### Calculated lattice parameter a, Young's modulus, longitudinal speed of sound and elastic constant C12 of crystals of the Cu3Au type that contain iridium

The table lists lattice parameter a, Young's modulus, longitudinal speed of sound and elastic constant C12 for 6 crystals of the Cu3Au type that contain iridium, calculated with r2SCAN in VASP 6.6.1.

| crystal | a (Å) | Young's modulus (GPa) | longitudinal speed of sound (km/s) | C12 (GPa) |
|---|---|---|---|---|
| Pd3Ir | 3.889 | 242 | 5.0 | 191.27 |
| ScIr3 | 3.927 | 321 | 5.0 | 218.54 |
| ZrIr3 | 3.960 | 415 | 5.3 | 216.25 |
| HfIr3 | 3.942 | 429 | 5.1 | 229.82 |
| NbIr3 | 3.904 | 539 | 5.8 | 230.31 |
| TaIr3 | 3.905 | 554 | 5.5 | 239.38 |

The highest elastic constant C12 belongs to TaIr3 (239.38 GPa), the lowest to Pd3Ir (191.27 GPa). The elastic constant C12 and the Young's modulus tend to rise together: a higher elastic constant C12 mostly comes with a higher Young's modulus. The trend fails for ScIr3 against ZrIr3. Elastic constant C12: 218.54 GPa and 216.25 GPa. Young's modulus: 321 GPa and 415 GPa. So ScIr3 has the higher elastic constant C12, yet its Young's modulus is lower.